### Effective hole mass, formation energy and mean nearest-neighbour distance in a set of crystals that contain antimony

We calculated the effective hole mass, formation energy and mean nearest-neighbour distance of 8 crystals that contain antimony with r2SCAN, using GPAW 26.7.0. The table shows the results.

```
crystal                hole mass (mₑ)  formation energy (eV/atom)  mean nearest-neighbour distance (Å)
AlGa3Sb4 (P3m1)                 0.110                       -0.24                               2.6536
Al3Sb2As (I-4m2)                0.216                       -0.37                               2.5821
Al2Ga2SbAs3 (P3m1)              0.179                       -0.45                               2.4861
Al3SbAsP (P3m1)                 0.268                       -0.49                               2.4564
Na3Sb (Fm-3m)                   0.281                       -0.55                               3.2317
Li6BiSb (Pmmn)                  0.280                       -0.67                               2.8520
TiCoSb (half-Heusler)           0.708                       -0.68                               2.5338
Li6SbAs (P4/mmm)                0.328                       -0.74                               2.7299
```

Among these crystals, the formation energy is highest for AlGa3Sb4 (-0.24 eV/atom) and lowest for Li6SbAs (-0.74 eV/atom). The effective hole mass and the formation energy tend to move in opposite directions: a larger effective hole mass usually goes with a lower formation energy. An exception is Al3Sb2As, whose effective hole mass of 0.216 mₑ is larger than that of Al2Ga2SbAs3 (0.179 mₑ), while its formation energy, -0.37 eV/atom, is higher than that of Al2Ga2SbAs3, -0.45 eV/atom. The 4 crystals that contain aluminium have a mean formation energy of -0.39 eV/atom, while the others have one of -0.66 eV/atom.